Films that contain tin and their work function and density of states near the Fermi level

We calculated the work function and density of states near the Fermi level of 6 films that contain tin with r2SCAN+D3(BJ), using GPAW 26.7.0, and collected the results in the table. The crystal structures were relaxed beforehand with another method, PBEsol.

```
crystal           crystal structure                     film  work function (eV)  DOS within 0.2 eV of the Fermi level (states/eV per atom)
CuSn(001)                         –   7 Å, Sn at the surface               3.811                                                       0.28
LuAuSn(110)            half-Heusler                   11.6 Å               4.147                                                       0.36
Al5Cu7Sn2(11-20)                  –  10 Å, Sn at the surface               4.417                                                       0.20
SnP(100)                       I4mm                   11.5 Å               4.844                                                       0.29
Ge2SnPb(100)                 Pmn2_1                    6.6 Å               4.824                                                       0.34
LiMgSn(110)            half-Heusler                    9.0 Å               3.918                                                       0.55
```

LiMgSn(110) has the highest density of states near the Fermi level, 0.55 states/eV per atom, and Al5Cu7Sn2(11-20) the lowest, 0.20 states/eV per atom. Sorting by work function does not sort the crystals by density of states near the Fermi level in any clear way, so the two seem unrelated in this table.